Values of density, maximum zone-centre phonon frequency without LO shift and mean nearest-neighbour distance for crystals that contain silicon

Below are 11 crystals that contain silicon with their density, maximum zone-centre phonon frequency without LO shift and mean nearest-neighbour distance. All values were calculated with r2SCAN+rVV10 using the unnamed plane-wave code.

| crystal | structure | density (g/cm³) | max. phonon at Γ, no LO shift (cm⁻¹) | mean nearest-neighbour distance (Å) |
|---|---|---|---|---|
| SiHCl2 | P2_1/c | 1.8 | 2274.7 | 1.763 |
| SnSiO4 | P6_3mc | 2.6 | 1170.1 | 1.655 |
| TiSiO4 | P6_3mc | 1.9 | 1154.4 | 1.646 |
| MgSiO3 | R3c | 4.0 | 863.9 | 1.801 |
| SiC | zinc blende | 3.2 | 800.9 | 1.885 |
| SiPbS4 | P-4m2 | 4.2 | 570.0 | 2.334 |
| AlSiTe3 | P-31m | 5.0 | 508.2 | 2.530 |
| TiPtSi | Pnma | 10.2 | 455.4 | 2.464 |
| BaZn4Si3 | P4/mmm | 5.4 | 354.9 | 2.627 |
| ScInSiS | P3m1 | 3.7 | 329.9 | 2.561 |
| SiTe2 | CdI2 type | 5.6 | 329.3 | 2.713 |

Crystals with a larger mean nearest-neighbour distance tend to have a lower maximum zone-centre phonon frequency without LO shift. Not every pair fits. The mean nearest-neighbour distance of SiHCl2 is larger than that of TiSiO4 (1.763 Å against 1.646 Å), and still the maximum zone-centre phonon frequency without LO shift of SiHCl2 is higher (2274.7 cm⁻¹ against 1154.4 cm⁻¹). SiHCl2 comes out on top for maximum zone-centre phonon frequency without LO shift with 2274.7 cm⁻¹, while SiTe2 sits at the bottom with 329.3 cm⁻¹.